### Computed density of states near the Fermi level and work function for a set of sheets that contain tungsten

Calculated values (LDA, GPAW) of the density of states near the Fermi level and work function for 6 sheets that contain tungsten follow. Structures had been relaxed with PBE before these calculations.

```
crystal,DOS within 0.2 eV of the Fermi level (states/eV per atom),work function (eV)
V2WS6,0.568,6.147
ZrTiWS6,0.594,5.757
Ti2WSn2Se10,0.417,5.681
TaWSe4,0.550,5.575
TaWTe4,0.679,5.171
ReWS4,0.538,4.597
```

Of all entries, TaWTe4 has the highest density of states near the Fermi level, at 0.679 states/eV per atom, and Ti2WSn2Se10 the lowest, at 0.417 states/eV per atom. In this table, density of states near the Fermi level and work function show no clear relation.